Table: distance to the site's neighbours and maximum gap near the Fermi level of sulfur-doped crystals that contain oxygen

Calculations with r2SCAN in the unnamed plane-wave code gave the distance to the site's neighbours and maximum gap near the Fermi level listed here. The table holds 13 sulfur-doped crystals that contain oxygen.

```
crystal    crystal structure                     defect  mean distance to neighbours (Å)  max. gap near the Fermi level (eV)
GaInO3              P6_3/mmc  S-doped, cell of 30 atoms                            2.385                                 1.9
Sc2Ge2O7                C2/m  S-doped, cell of 33 atoms                            2.107                                 4.2
CaV2O6                  C2/m  S-doped, cell of 54 atoms                            2.061                                 2.3
Sr3V2O8                 R-3m  S-doped, cell of 52 atoms                            2.141                                 3.4
AlAgO2                  R-3m  S-doped, cell of 52 atoms                            2.259                                 1.8
TiO2                P4_2/mnm  S-doped, cell of 24 atoms                            2.313                                 1.8
LaClO                 P4/nmm  S-doped, cell of 48 atoms                            3.482                                 3.1
Ba3SiO5               I4/mcm  S-doped, cell of 36 atoms                            2.103                                 4.0
ZrO2                  Pca2_1  S-doped, cell of 24 atoms                            2.438                                 3.4
Sr2TaAlO6              Fm-3m  S-doped, cell of 40 atoms                            2.245                                 3.6
LuVO4               I4_1/amd  S-doped, cell of 36 atoms                            2.049                                 2.5
SrTiO3                I4/mcm  S-doped, cell of 40 atoms                            2.296                                 2.0
Zr2HfTiO8                 P2  S-doped, cell of 48 atoms                            2.435                                 2.8
```

- The distance to the site's neighbours ranges from 2.049 Å for S-doped LuVO4 to 3.482 Å for S-doped LaClO.
- In this table, distance to the site's neighbours and maximum gap near the Fermi level show no clear relation.
- S-doped AlAgO2 and S-doped Sr2TaAlO6 have nearly the same distance to the site's neighbours: 2.259 Å and 2.245 Å. Their maximum gap near the Fermi level differs clearly: 1.8 eV against 3.6 eV.
- 3 crystals here contain vanadium. Their mean distance to the site's neighbours is 2.084 Å. For the others, it is 2.406 Å.